The table below lists the maximum atomic spin moment and Fermi velocity of 9 crystals of four elements, calculated at the LDA level with FLEUR. The geometries used here are those obtained from an earlier relaxation with PBEsol. The mean atomic mass is derived from the formula, not from the calculations.

```
crystal           mean atomic mass (u)  max. spin moment of an atom (μB)  mean Fermi velocity (×10⁵ m/s)
MnAgPtGe (F-43m)                   108                               3.6                            5.24
MnFeAgGe (F-43m)                    73                               3.1                            3.53
MnFePdPt (P4mm)                    103                               3.4                            3.47
TiCrCN (P4/mmm)                     31                               0.0                            3.16
ZrCrCN (P4/mmm)                     42                               1.8                            3.16
VCrCN (P4/mmm)                      32                               0.0                            2.88
MnFeCoPd (Pmmm)                     69                               3.3                            2.76
CrInFeCu (P4mm)                     72                               2.3                            1.60
LaPrCF (R3m)                        78                               1.8                            0.63
```

Splitting the table, the 3 crystals that contain nitrogen give a mean maximum atomic spin moment of 0.6 μB and the others 2.9 μB. The data suggest that the mean atomic mass is generally higher for crystals with a larger maximum atomic spin moment. MnFeCoPd and LaPrCF are an exception: the maximum atomic spin moment of MnFeCoPd is larger (3.3 μB against 1.8 μB), but its mean atomic mass of 69 u is lower than that of LaPrCF (78 u).